The table below lists work function, net spin moment per atom and surface energy for 7 films that contain vanadium. All values were calculated with r2SCAN in the unnamed plane-wave code.

| crystal | crystal structure | film | work function (eV) | net moment per atom (μB) | surface energy (J/m²) |
|---|---|---|---|---|---|
| Sr2VO4(001) | I4/mmm | 6.3 Å | 2.0 | 0.14 | 0.7 |
| Nb2VWO8(010) | Cmm2 | 3.4 Å | 4.8 | 0.16 | 1.1 |
| HfVO4(010) | Cmmm | 9.9 Å | 5.1 | 0.17 | 1.0 |
| TiVGe4(110) | F222 | 8.5 Å | 4.0 | 0.20 | 1.5 |
| CaVO3(100) | Pnma | 8.0 Å | 4.1 | 0.20 | 1.0 |
| VPt3(111) | Cu3Au type | 11.3 Å | 5.1 | 0.28 | 1.9 |
| VO2(101) | rutile | 4.8 Å | 5.4 | 0.33 | 1.0 |

The net spin moment per atom is largest for VO2(101) (0.33 μB) and smallest for Sr2VO4(001) (0.14 μB). Crystals with a larger work function tend to have a larger net spin moment per atom as well. For Nb2VWO8(010) and TiVGe4(110) the pattern is reversed: Nb2VWO8(010) leads in work function (4.8 eV against 4.0 eV), yet its net spin moment per atom is smaller (0.16 μB against 0.20 μB).